**Crystals that contain zirconium: effective electron mass and band gap**

GPAW was used with TASK for all entries. The table holds effective electron mass and band gap. It covers 9 crystals that contain zirconium. Before these calculations, the structures were relaxed. The method for that step was PBE.

| crystal | electron mass (mₑ) | band gap (eV) |
|---|---|---|
| Zr2HfTiO8 (I-42m) | 3.233 | 4.28 |
| ZrCoAs (half-Heusler) | 1.909 | 1.51 |
| ZrCoP (half-Heusler) | 1.826 | 1.58 |
| Zr3Si3N8 (R3) | 0.944 | 3.38 |
| BaSrZrTiO6 (Pmm2) | 0.784 | 3.36 |
| ZrSnO4 (Cmmm) | 0.416 | 3.42 |
| ZrHfPb2O6 (P4mm) | 0.359 | 3.59 |
| Zr3Sn3N8 (R3) | 0.337 | 1.99 |
| PbZrO3 (cubic perovskite) | 0.329 | 3.66 |

Among these crystals, Zr2HfTiO8 has the largest effective electron mass. PbZrO3 has the smallest one. There is no clear trend between the band gap and the effective electron mass. High and low values are mixed.